### Calculated distance to the site's neighbours and density of states near the Fermi level for point defects in crystals that contain vanadium

Calculated with r2SCAN in VASP: distance to the site's neighbours and density of states near the Fermi level of 12 point defects in crystals that contain vanadium.

\begin{tabular}{lrrrr}
\hline
crystal & crystal structure & defect & mean distance to neighbours (Å) & DOS within 0.4 eV of the Fermi level (states/eV per atom) \\
\hline
VMoO5 & P4/n & 10\% N & 1.58 & 0.04 \\
TaNbVC3 & P3m1 & Hf-doped, cell of 24 atoms & 2.25 & 0.37 \\
Nb3V2CN4 & Amm2 & 12.5\% B & 2.24 & 0.49 \\
V3Ge & Pm-3n & 16.7\% Mo & 2.77 & 1.03 \\
VB2 & P6/mmm & Hf-doped, cell of 24 atoms & 2.37 & 0.38 \\
V2H & I4\_1/amd & 25\% N & 1.90 & 0.50 \\
Hf2VC3 & P2/m & 25\% Sc & 2.35 & 0.26 \\
VIr3 & Cu3Au type & W-doped, cell of 32 atoms & 2.72 & 0.59 \\
V & bcc & Zr-doped, cell of 32 atoms & 2.71 & 1.56 \\
V5SiB2 & I4/mcm & 12.5\% Cl & 2.32 & 0.38 \\
V2AlC & P6\_3/mmc & Ga-doped, cell of 32 atoms & 2.80 & 0.53 \\
V3Pd & Pm-3n & 16.7\% Mo & 2.81 & 1.21 \\
\hline
\end{tabular}

Distance to the site's neighbours and density of states near the Fermi level tend to rise together. A larger distance to the site's neighbours usually comes with a higher density of states near the Fermi level. The tendency does not always hold. For Hf2VC3 with 25% Sc, the distance to the site's neighbours is larger than for V2H with 25% N (2.35 Å against 1.90 Å), and still its density of states near the Fermi level is lower (0.26 states/eV per atom against 0.50 states/eV per atom).